Crystals that contain tantalum: band gap, shear modulus, elastic constant C44 and elastic constant C12

For 8 crystals that contain tantalum we calculated the band gap, shear modulus, elastic constant C44 and elastic constant C12 with r2SCAN+rVV10, using the unnamed plane-wave code. The results are collected in the table below.

\begin{tabular}{lrrrr}
\hline
crystal & band gap (eV) & shear modulus (GPa) & C44 (GPa) & C12 (GPa) \\
\hline
TaCu3S4 (P-43m) & 2.1 & 28.16 & 21 & 16.6 \\
TaSe2 (CdI2 type) & 0.0 & 29.84 & 14 & 28.5 \\
Sr4TaNbAl2O12 (I4/mmm) & 1.1 & 124.21 & 122 & 115.9 \\
TaNbAl2Pb4O12 (I4/mmm) & 1.5 & 114.90 & 118 & 123.9 \\
TaB2 (P6\_3/mmc) & 0.0 & 248.86 & 267 & 128.2 \\
TaC (rock salt) & 0.0 & 231.97 & 191 & 139.6 \\
TaAlPb2O6 (Fm-3m) & 3.2 & 104.17 & 120 & 141.0 \\
TaIr3 (Cu3Au type) & 0.0 & 235.69 & 284 & 241.7 \\
\hline
\end{tabular}

At 241.7 GPa, the elastic constant C12 of TaIr3 is the highest in the set. The lowest value, 16.6 GPa, belongs to TaCu3S4. Broadly speaking, the elastic constant C12 follows the elastic constant C44: where one is higher, the other is usually higher. This tendency is not without exceptions. TaB2 has a higher elastic constant C44 than TaAlPb2O6 (267 GPa against 120 GPa), yet its elastic constant C12 is lower (128.2 GPa against 141.0 GPa).